The table below lists density, lattice parameter a and maximum zone-centre phonon frequency without LO shift for 6 crystals of space group R3m, all calculated with PBE+D4 in the unnamed plane-wave code.

```
crystal  density (g/cm³)   a (Å)  max. phonon at Γ, no LO shift (cm⁻¹)
Ga2TeSe             5.36  3.9271                                 289.6
Zn2TeSe             5.51  4.1583                                 212.6
Hg2TeSe             7.84  4.4994                                 158.4
Cd2TeSe             5.69  4.4656                                 175.0
Al2TeSe             3.95  3.9017                                 446.8
In2TeSe             5.64  4.1868                                 206.7
```

- For lattice parameter a, the range runs from 3.9017 Å for Al2TeSe up to 4.4994 Å for Hg2TeSe.
- There are no exceptions here: the order by density and the order by lattice parameter a are identical.
- The series Al2TeSe 3.9017 Å, Ga2TeSe 3.9271 Å, In2TeSe 4.1868 Å swaps one element for the next one down its group, and the lattice parameter a goes up each time.